## Indium-doped crystals and their change in volume per atom and distance to the site's neighbours

This update covers 9 indium-doped crystals, with the change in volume per atom and distance to the site's neighbours of each calculated with PBEsol in VASP.

| crystal | crystal structure | defect | change in volume (%) | mean distance to neighbours (Å) |
|---|---|---|---|---|
| Si3SnO8 | C2 | In-doped, cell of 24 atoms | 7.30 | 2.0128 |
| Mg2SiSnN4 | I-4 | In-doped, +3% biaxial strain in the (001) plane, cell of 32 atoms | 3.59 | 2.1160 |
| RbYCdN2 | P-4m2 | In-doped, cell of 30 atoms | 1.99 | 2.2318 |
| CdHg2S3 | P3m1 | In-doped, cell of 24 atoms | 1.03 | 2.5069 |
| Cd4TeSe3 | P3m1 | In-doped, cell of 32 atoms | 1.07 | 2.7738 |
| CdTe | wurtzite | In-doped, cell of 36 atoms | 1.06 | 2.8954 |
| CdPbSe2 | R-3m | In-doped, cell of 28 atoms | -1.06 | 2.9542 |
| MgPb2Te2Se | P3m1 | In-doped, cell of 24 atoms | -0.99 | 3.1239 |
| SnTe | rock salt | In-doped, cell of 32 atoms | 0.13 | 3.1645 |

In-doped SnTe comes out on top for distance to the site's neighbours with 3.1645 Å, while In-doped Si3SnO8 sits at the bottom with 2.0128 Å. Where the distance to the site's neighbours is larger, the change in volume per atom is usually smaller. The trend does not hold for In-doped SnTe compared with In-doped CdPbSe2. With 3.1645 Å against 2.9542 Å, In-doped SnTe has the larger distance to the site's neighbours, but its change in volume per atom of 0.13 % is larger than that of In-doped CdPbSe2, which is -1.06 %. Averaged over the 4 crystals that contain tellurium, the distance to the site's neighbours is 2.9894 Å. The other crystals average 2.3643 Å.